For 10 crystals of space group Pmm2 that contain phosphorus, the density, mean nearest-neighbour distance and formation energy were calculated with PET-MAD-S 1.6, using UPET, and the results are collected in the following table. The mean atomic mass follows from the formula and is therefore not a calculated result.

```
crystal	density (g/cm³)	mean atomic mass (u)	mean nearest-neighbour distance (Å)	formation energy (eV/atom)
Hg4PTe2Br	7.285	146.05	2.6214	-0.1975
Zn4PTe2Br	4.933	78.45	2.4373	-0.5641
Al4AsP3	2.714	34.47	2.3822	-0.7021
AlIn3SbP3	4.598	73.27	2.5003	-0.3568
In4B4As3P5	4.904	55.13	2.2045	0.0123
GaBiAsP	5.781	96.15	2.5267	0.0565
InBAsP	5.080	57.88	2.2036	0.0230
Cd4PTe2Br	5.189	101.96	2.6300	-0.5279
Al3InAsP3	3.379	45.45	2.4138	-0.6027
Ga4SbAsP2	4.882	67.19	2.4280	-0.3831
```

- The mean nearest-neighbour distance is largest for Cd4PTe2Br, at 2.6300 Å, and smallest for InBAsP, at 2.2036 Å.
- A tendency can be seen in the table: a higher mean atomic mass mostly comes with a larger mean nearest-neighbour distance.
- Compare InBAsP with Al4AsP3. The mean atomic mass is higher for InBAsP (57.88 u, against 34.47 u), while the mean nearest-neighbour distance of InBAsP is smaller (2.2036 Å, against 2.3822 Å).
- Along Zn4PTe2Br 2.4373 Å, Cd4PTe2Br 2.6300 Å, Hg4PTe2Br 2.6214 Å, where one element descends its group, the mean nearest-neighbour distance does not move steadily up or down.